## Crystals that contain carbon: mean nearest-neighbour distance, density and formation energy

The table lists the mean nearest-neighbour distance, density and formation energy of 10 crystals that contain carbon, calculated with rev-vdW-DF2 in VASP.

```
crystal	mean nearest-neighbour distance (Å)	density (g/cm³)	formation energy (eV/atom)
AuC2N3 (Cmcm)	1.323	5.212	0.3814
Hf2Si3C5 (R3m)	1.852	6.644	0.3773
Si3Sn2C5 (R3m)	1.873	4.757	0.6599
SiPbCO (P3m1)	1.944	7.511	-0.4729
TaSiC2 (P3m1)	1.967	7.847	-0.0190
Si3Sn2Pb2C3 (P3m1)	2.187	6.831	0.3646
Si3Sn2C (P3m1)	2.224	4.368	0.3683
NbSi4Ge4C (R3m)	2.271	4.319	0.3446
GeSn3C2 (P6_3mc)	2.281	6.232	0.7337
CaTl2C2 (P-3m1)	2.430	8.741	0.9151
```

The formation energy is highest for CaTl2C2 and lowest for SiPbCO, at 0.9151 eV/atom and -0.4729 eV/atom. In this table, the formation energy does not follow the mean nearest-neighbour distance in any clear way. Averaged over the 7 crystals that contain silicon, the formation energy is 0.2318 eV/atom. Over the others it is 0.6767 eV/atom.